This table holds the mean nearest-neighbour distance, density and formation energy that I calculated for 11 crystals of space group Cmmm. The calculations were done with PET-MAD-S 1.6 in UPET.

\begin{tabular}{lrrr}
\hline
crystal & mean nearest-neighbour distance (Å) & density (g/cm³) & formation energy (eV/atom) \\
\hline
LaSc2F9 & 2.05 & 2.86 & -4.23 \\
ZnHgF4 & 2.06 & 6.74 & -2.06 \\
Tl6SiGeF14 & 2.14 & 7.18 & -2.54 \\
ZrTa3C4 & 2.24 & 12.25 & -0.82 \\
Ca3CdF8 & 2.34 & 3.98 & -3.83 \\
Nb2S5 & 2.38 & 3.30 & -0.76 \\
Cd2PbS3 & 2.64 & 5.77 & -0.47 \\
TaW4Mo3 & 2.73 & 15.53 & -0.03 \\
Ti3TaW4 & 2.73 & 13.35 & -0.03 \\
TaW & 2.80 & 17.96 & -0.06 \\
Hg4Te3S & 2.86 & 9.14 & 0.12 \\
\hline
\end{tabular}

I find the highest density for TaW (17.96 g/cm³) and the lowest for LaSc2F9 (2.86 g/cm³). The density and the formation energy tend to rise together: a higher density usually comes with a higher formation energy. This does not hold for Tl6SiGeF14 and Nb2S5. Although Tl6SiGeF14 has the higher density (7.18 g/cm³ against 3.30 g/cm³), its formation energy of −2.54 eV/atom is lower than that of Nb2S5, −0.76 eV/atom. I record a further deviation for TaW relative to Hg4Te3S: the density of TaW (17.96 g/cm³) is higher than that of Hg4Te3S (9.14 g/cm³), whereas the formation energy of TaW (−0.06 eV/atom) is lower than that of Hg4Te3S (0.12 eV/atom). The mean density is 15.61 g/cm³ for the 3 crystals that contain tungsten and 6.40 g/cm³ for those that do not.